The table lists 15 crystals of space group Fm-3m with their density and mean nearest-neighbour distance, calculated with PET-OMat-S in UPET. Unlike the other columns, the mean atomic mass is fixed by the formula.

\begin{tabular}{lrrr}
\hline
crystal & density (g/cm³) & mean atomic mass (u) & mean nearest-neighbour distance (Å) \\
\hline
Sr2MnCoO6 & 5.4 & 39 & 2.098 \\
AlRu3 & 9.7 & 83 & 2.635 \\
La2TiRuO6 & 7.0 & 52 & 2.118 \\
Cs2LiInCl6 & 3.5 & 60 & 2.805 \\
K2PtCl6 & 3.2 & 54 & 2.610 \\
K2PtBr6 & 4.2 & 84 & 2.776 \\
Mg2ScTaS6 & 3.4 & 47 & 2.607 \\
CrMoSe6 & 4.5 & 78 & 2.409 \\
Na3InF6 & 3.1 & 30 & 2.285 \\
Cs2GaAgBr6 & 4.6 & 92 & 2.895 \\
K2PtI6 & 4.6 & 115 & 3.000 \\
Ba2ZrSnO6 & 6.5 & 58 & 2.277 \\
NiCu3 & 9.0 & 62 & 2.464 \\
AgMo3 & 10.1 & 99 & 2.762 \\
YF3 & 5.6 & 36 & 2.418 \\
\hline
\end{tabular}

Crystals with a higher mean atomic mass mostly have a larger mean nearest-neighbour distance as well. An exception is CrMoSe6: its mean atomic mass is higher than that of K2PtCl6 (78 u against 54 u), yet its mean nearest-neighbour distance is smaller (2.409 Å against 2.610 Å).